The table below collects the maximum shift of a host atom, defect formation energy, density of states near the Fermi level and outward shift of the neighbours for 14 point defects in crystals that contain carbon, computed with PBE in VASP 6.6.1.

| crystal | crystal structure | defect | max. shift of a host atom (Å) | defect formation energy (eV) | DOS within 0.4 eV of the Fermi level (states/eV per atom) | mean outward shift of neighbours (Å) |
|---|---|---|---|---|---|---|
| TiMoC | P3m1 | Mo-on-Ti antisite, cell of 27 atoms | 0.018 | 0.8 | 0.5 | 0.02 |
| TiTaNbC3 | P3m1 | Ti-on-Nb antisite, cell of 24 atoms | 0.023 | −0.7 | 0.3 | −0.02 |
| Hf4Al2CN | P-3m1 | C vacancy, cell of 31 atoms | 0.062 | 3.1 | 0.4 | 0.06 |
| HfTa4C5 | Immm | Ta vacancy (site 1 of 2), cell of 29 atoms | 0.081 | 4.4 | 0.3 | 0.04 |
| Zr4AlGaC2 | P-6m2 | Al-on-Ga antisite, cell of 32 atoms | 0.087 | 0.3 | 0.4 | 0.01 |
| ZrHf2CN2 | Imm2 | C vacancy, cell of 29 atoms | 0.097 | 1.9 | 0.3 | 0.08 |
| HfTiCN | P4/mmm | N vacancy, +0.5% biaxial strain in the (001) plane, cell of 31 atoms | 0.115 | 3.5 | 0.3 | 0.07 |
| TaNbC2 | R-3m | Ta vacancy, cell of 27 atoms | 0.118 | 4.0 | 0.3 | 0.05 |
| Hf2TiCN2 | P-3m1 | Hf vacancy, cell of 23 atoms | 0.125 | 5.3 | 0.3 | 0.09 |
| MoC | WC type | Mo vacancy, cell of 35 atoms | 0.130 | 5.4 | 0.3 | 0.11 |
| ZrHf2C2N | P3m1 | Zr vacancy, +2.4% biaxial strain in the (0001) plane, cell of 23 atoms | 0.137 | 6.5 | 0.2 | 0.11 |
| Si2Ge2SnC | Imm2 | Ge-on-Sn antisite, cell of 30 atoms | 0.156 | −0.1 | 0.2 | −0.15 |
| TaSi3C4 | P3m1 | Si vacancy (site 2 of 3), cell of 31 atoms | 0.219 | 5.5 | 0.3 | 0.20 |
| Si7C | P-43m | Si vacancy (next to 4 Si), cell of 31 atoms | 0.462 | 2.0 | 0.1 | −0.29 |

- Most of the time, the crystal with the higher defect formation energy is also the one with the larger outward shift of the neighbours.
- One exception is the Ta vacancy in HfTa4C5 against the C vacancy in ZrHf2CN2: the Ta vacancy in HfTa4C5 has the higher defect formation energy (4.4 eV against 1.9 eV), yet its outward shift of the neighbours is smaller, 0.04 Å against 0.08 Å.
- Split the table into the 3 crystals that contain silicon and the others, and the mean outward shift of the neighbours is −0.08 Å for the first group and 0.06 Å for the second.

Every defect is neutral. Its energy is for atoms exchanged with the pure elements.